Table of Fermi velocity, volume per atom and maximum zone-centre phonon frequency without LO shift, calculated with LDA in VASP, covering 17 crystals that contain niobium. The mean atomic mass needs no calculation beyond the formula.

| crystal | structure | mean Fermi velocity (×10⁵ m/s) | mean atomic mass (u) | volume per atom (Å³) | max. phonon at Γ, no LO shift (cm⁻¹) |
|---|---|---|---|---|---|
| NbAl2Ni | I-4m2 | 2.9 | 51.39 | 14.147 | 378 |
| TiNbAl2 | Heusler | 3.4 | 48.68 | 15.707 | 312 |
| TiNbGa2 | Pmmm | 4.7 | 70.05 | 15.119 | 280 |
| NbGe | rock salt | 4.9 | 82.77 | 17.236 | 273 |
| TiNbMo2 | Heusler | 5.3 | 83.17 | 15.461 | 279 |
| NbRh3 | Cu3Au type | 5.4 | 100.41 | 14.049 | 221 |
| TaNb3 | Fm-3m | 5.4 | 114.92 | 17.174 | 214 |
| TiNbC2 | P-6m2 | 5.9 | 41.20 | 12.296 | 683 |
| Nb3Mo | Fm-3m | 6.1 | 93.67 | 16.494 | 248 |
| Nb3W | Fm-3m | 6.2 | 115.64 | 16.599 | 242 |
| NbSi2 | I4/mmm | 6.6 | 49.69 | 14.322 | 332 |
| NbSi | Cmmm | 7.2 | 60.50 | 15.215 | 410 |
| TaNbSi2 | Pmmm | 7.3 | 82.51 | 15.198 | 408 |
| NbMo2 | I4/mmm | 7.6 | 94.94 | 15.819 | 265 |
| NbMo | Cmmm | 8.1 | 94.43 | 16.125 | 257 |
| NbW | Cmmm | 8.2 | 138.37 | 16.166 | 240 |
| NbW2 | I4/mmm | 8.5 | 153.53 | 16.005 | 255 |

Range of maximum zone-centre phonon frequency without LO shift: from 214 cm⁻¹ for TaNb3 up to 683 cm⁻¹ for TiNbC2. Most crystals with a higher mean atomic mass have a lower maximum zone-centre phonon frequency without LO shift, but the trend is not strict.

NbW2 goes against this: its mean atomic mass is higher than that of NbRh3 (153.53 u against 100.41 u), yet its maximum zone-centre phonon frequency without LO shift of 255 cm⁻¹ is higher than the 221 cm⁻¹ of NbRh3. NbSi and TiNbAl2 also go against the trend. NbSi has the higher mean atomic mass (60.50 u against 48.68 u), yet its maximum zone-centre phonon frequency without LO shift is higher (410 cm⁻¹ against 312 cm⁻¹). Averaged over the 4 crystals that contain titanium, the maximum zone-centre phonon frequency without LO shift is 388 cm⁻¹. The remaining crystals average 288 cm⁻¹.